### Calculated formation energy, density and mean nearest-neighbour distance of crystals with the half-Heusler structure

The values in the table were not taken from experiment but calculated with MS2 in VASP: they gave the formation energy, density and mean nearest-neighbour distance of 7 crystals with the half-Heusler structure. We obtained the mean atomic mass from the formula of each crystal, not from the calculations.

| crystal | formation energy (eV/atom) | mean atomic mass (u) | density (g/cm³) | mean nearest-neighbour distance (Å) |
|---|---|---|---|---|
| AlCuIr | 0.0693 | 94 | 10.6 | 2.4346 |
| HfCoSi | -0.4901 | 89 | 9.3 | 2.4841 |
| CoMoSi | -0.0841 | 61 | 7.3 | 2.3829 |
| AlCuRu | 0.2608 | 64 | 7.2 | 2.4255 |
| CoSiGe | -0.2109 | 53 | 6.6 | 2.3540 |
| CoNiSi | 0.0488 | 49 | 6.6 | 2.2859 |
| AlCoCu | 0.3050 | 50 | 6.1 | 2.3607 |

- In this set, the mean nearest-neighbour distance ranged from 2.2859 Å for CoNiSi to 2.4841 Å for HfCoSi.
- When the crystals were compared by mean atomic mass and by mean nearest-neighbour distance, a higher mean atomic mass was mostly matched by a larger mean nearest-neighbour distance.
- One exception was AlCuIr. Its mean atomic mass of 94 u was higher than the 89 u of HfCoSi, but its mean nearest-neighbour distance of 2.4346 Å was smaller than the 2.4841 Å of HfCoSi.